# Crystals that contain arsenic: density and mean nearest-neighbour distance

Below are density and mean nearest-neighbour distance of 15 crystals that contain arsenic. All values come from SG4 calculations in VASP. Calculations of this kind do not show whether all of these crystals can be made, and some exist only on paper.

| crystal | structure | density (g/cm³) | mean nearest-neighbour distance (Å) |
|---|---|---|---|
| Al6As5N | P31m | 3.8 | 2.2164 |
| MgGa2SiAs4 | Ama2 | 4.4 | 2.3977 |
| MgGa2SiAs4 | Aem2 | 4.4 | 2.4020 |
| MgGa2SiAs4 | I-42m | 4.5 | 2.4090 |
| MgGa2SiAs4 | I-4 | 4.4 | 2.4171 |
| Al2Ga3As5 | Imm2 | 4.7 | 2.4481 |
| Ga3AlAs4 | R3m | 4.9 | 2.4483 |
| AlGaSbAs | Pmm2 | 4.8 | 2.5194 |
| MgGeSbAs | P-4 | 4.5 | 2.5526 |
| AlAs | Cmcm | 4.7 | 2.6132 |
| GaAs | rock salt | 6.5 | 2.6432 |
| CdPbAs2 | I-42d | 6.6 | 2.6543 |
| In2SbAs | Pmn2_1 | 5.7 | 2.6773 |
| In2SbAs | P-4m2 | 5.7 | 2.6988 |
| BiAs3Te3 | Cm | 7.3 | 2.8296 |

Crystals with a larger mean nearest-neighbour distance mostly have a higher density. The trend does not hold for AlAs and Ga3AlAs4. With 2.6132 Å against 2.4483 Å, the mean nearest-neighbour distance of AlAs is larger, while its density, 4.7 g/cm³ against 4.9 g/cm³, is lower. The mean nearest-neighbour distance is larger for MgGeSbAs (2.5526 Å) than for Al2Ga3As5 (2.4481 Å), but the density is lower for MgGeSbAs (4.5 g/cm³) than for Al2Ga3As5 (4.7 g/cm³), so this pair is another exception. Of the crystals listed, BiAs3Te3 has the highest density (7.3 g/cm³) and Al6As5N the lowest density (3.8 g/cm³).